Computed values for crystals of space group P31m that contain carbon: volume per atom, band gap and density

Below are volume per atom, band gap and density for 13 crystals of space group P31m that contain carbon. These are calculated values, obtained with GFN1-xTB in tblite. The mean atomic mass comes straight from the formula. It is not an output of the calculations.

```
crystal	mean atomic mass (u)	volume per atom (Å³)	band gap (eV)	density (g/cm³)
Si5GeC6	24	11.5	2.8	3.441
Si3Ge2PbC6	42	12.4	2.2	5.679
Zr2TaSi9C12	32	12.4	0.0	4.258
Si5PbC6	35	12.1	2.8	4.819
HfTa2Si9C12	39	12.2	0.0	5.315
Ta2NbSi9C12	35	11.9	0.0	4.939
ZrTa2Si9C12	35	12.1	0.0	4.856
TiSi5C6	22	11.4	1.1	3.168
TaNb2Si9C12	32	11.9	0.0	4.428
Si5SnC6	28	11.6	2.8	3.960
Hf2TaSi9C12	39	12.4	0.0	5.223
GeSiC2	31	12.2	1.2	4.239
ZrSi5C6	25	12.0	1.3	3.504
```

The values Si5GeC6 11.5 Å³, Si5SnC6 11.6 Å³, Si5PbC6 12.1 Å³ form a clean series. Only one element changes, from group member to group member. The volume per atom goes up at every step. There is a trend here. As the mean atomic mass goes up, the volume per atom tends to go up too. Expect some exceptions. Not every pair follows the trend. For Ta2NbSi9C12 the mean atomic mass is 35 u and the volume per atom is 11.9 Å³. For GeSiC2 they are 31 u and 12.2 Å³. So Ta2NbSi9C12 has the higher mean atomic mass, but its volume per atom is smaller. Look also at Si5PbC6 and Zr2TaSi9C12. Here Si5PbC6 has the higher mean atomic mass of the two, with 35 u against 32 u. Still, its volume per atom of 12.1 Å³ is smaller than the 12.4 Å³ found for Zr2TaSi9C12.